### Minimum direct gaps of crystals that contain aluminium

Below are calculated values of the minimum direct gaps for 9 crystals that contain aluminium. The method throughout was vdW-DF-cx, run in SIESTA 5.4.2. The geometries used here come from an earlier relaxation with PBEsol. Unlike the other columns, the mean atomic mass is not a computed quantity but follows from the formula.

| crystal | structure | minimum direct gap (eV) | mean atomic mass (u) |
|---|---|---|---|
| Al2GaInS6 | Cm | 0.99 | 43.09 |
| Sc3Al2N5 | R-3m | 1.51 | 25.89 |
| ScAlN2 | R-3m | 1.53 | 24.99 |
| GaAlP2 | P3m1 | 1.73 | 39.66 |
| Al2GeSnO6 | R3 | 1.93 | 34.13 |
| ScAlN2 | Pmc2_1 | 2.30 | 24.99 |
| Al2Se3 | P6_1 | 2.67 | 58.18 |
| Al2S3 | Cc | 2.95 | 30.03 |
| YAlO3 | R-3 | 4.83 | 32.78 |

Minimum direct gap and mean atomic mass do not appear to be connected in any clear way across these crystals. Of the crystals listed, YAlO3 has the largest minimum direct gap, at 4.83 eV, whilst Al2GaInS6 has the smallest, at 0.99 eV.